**Density, mean nearest-neighbour distance, formation energy and lattice parameter c of crystals with the wurtzite structure**

The table below lists the density, mean nearest-neighbour distance, formation energy and lattice parameter c of 7 crystals with the wurtzite structure, all calculated with optB88-vdW in SIESTA.

```
crystal,density (g/cm³),mean nearest-neighbour distance (Å),formation energy (eV/atom),c (Å)
PbO,8.395,2.4272,-1.137,5.557
GeTe,4.589,2.8309,0.026,6.358
ZnSe,4.964,2.5019,-0.670,6.703
CdS,4.610,2.5656,-0.805,6.850
SiSn,4.265,2.6442,0.170,7.113
HgTe,7.449,2.8724,-0.170,7.648
CdTe,5.466,2.8706,-0.381,7.690
```

The largest lattice parameter c in the table belongs to CdTe (7.690 Å), and the smallest to PbO (5.557 Å). In general, the mean nearest-neighbour distance rises with the lattice parameter c, though not in every case. The trend does not hold for CdS and GeTe. Although the lattice parameter c of CdS is larger (6.850 Å compared with 6.358 Å), its mean nearest-neighbour distance of 2.5656 Å is smaller than the 2.8309 Å of GeTe. For the 3 entries that contain tellurium, the lattice parameter c averages 7.232 Å. The corresponding mean for the other entries is 6.556 Å.